Work function and density of states near the Fermi level in films with (001) faces

This table gives calculated work function and density of states near the Fermi level of 10 films with (001) faces. The calculations were done with LDA in PySCF 2.15.1. The geometries come from a prior relaxation with PBEsol.

```
crystal         crystal structure                     film  work function (eV)  DOS within 0.2 eV of the Fermi level (states/eV per atom)
HfN(001)                rock salt                    9.0 Å                 2.7                                                       0.42
Mo(001)                         –  11 Å, Mo at the surface                 3.4                                                       0.90
NbC(001)                rock salt                    6.7 Å                 4.0                                                       0.39
Ta(001)                       bcc                   14.8 Å                 4.2                                                       0.92
LaC2(001)                  I4/mmm                    6.5 Å                 4.3                                                       0.31
Hf2Au(001)                 I4/mmm                   11.5 Å                 4.4                                                       1.47
WSi2(001)                  I4/mmm                    3.9 Å                 4.7                                                       1.05
RuWMo(001)                      –  13 Å, Ru at the surface                 5.0                                                       1.14
PdSe2(001)                   Pa-3                    6.3 Å                 5.1                                                       0.28
Au5Pd3Pt2(001)                  –  12 Å, Pt at the surface                 6.0                                                       0.88
```

The work function ranges from 2.7 eV for HfN(001) to 6.0 eV for Au5Pd3Pt2(001). No consistent trend connects the work functions to the densities of states near the Fermi level in this set.